## Table of transverse speed of sound, minimum optical phonon frequency and density of states near the Fermi level for crystals that contain niobium

The table below lists the transverse speed of sound, minimum optical phonon frequency and density of states near the Fermi level of 16 crystals that contain niobium, all calculated with r2SCAN in the unnamed code.

| crystal | structure | transverse speed of sound (km/s) | min. optical phonon at Γ (cm⁻¹) | DOS within 0.2 eV of the Fermi level (states/eV per atom) |
|---|---|---|---|---|
| NbGe2 | I4/mmm | 3.921 | 155 | 0.3 |
| NbWMo2 | Heusler | 3.125 | 187 | 0.5 |
| NbMo3 | Cmmm | 3.309 | 107 | 0.5 |
| NbMo | P2_1/m | 2.783 | 181 | 0.6 |
| HfNb2CN2 | P-3m1 | 4.114 | 104 | 0.4 |
| Nb4Ru2CN | P-3m1 | 3.001 | 43 | 0.7 |
| Nb2SiC | P-6m2 | 3.297 | 155 | 0.4 |
| Nb3Sb | Pm-3n | 3.086 | 111 | 0.5 |
| SrNbO3 | cubic perovskite | 3.949 | 99 | 0.2 |
| ZrNbSi | P3m1 | 2.639 | 167 | 0.6 |
| CaNbO3 | cubic perovskite | 3.858 | -86 | 0.2 |
| NbRe2 | CdI2 type | 2.931 | 118 | 0.7 |
| NbMoSi | P3m1 | 2.594 | 124 | 0.6 |
| TaNb3N4 | P-6m2 | 4.658 | 111 | 0.2 |
| NbAl3 | I4/mmm | 5.017 | 175 | 0.1 |
| NbVC | P3m1 | 3.766 | 181 | 0.4 |

The density of states near the Fermi level generally moves against the transverse speed of sound. Crystals with a higher transverse speed of sound mostly show a lower density of states near the Fermi level, even if not all of them do. Not every crystal fits. HfNb2CN2 has a transverse speed of sound of 4.114 km/s and CaNbO3 one of 3.858 km/s, so the transverse speed of sound of HfNb2CN2 is higher. Yet the density of states near the Fermi level of HfNb2CN2 is higher: 0.4 states/eV per atom against 0.2 states/eV per atom. Among the 3 crystals that contain silicon, the mean transverse speed of sound is 2.843 km/s. The remaining crystals average 3.655 km/s.

Imaginary phonon frequencies are written as negative values in the table below. Any such value is a sign that the structure cannot stay stable in this form.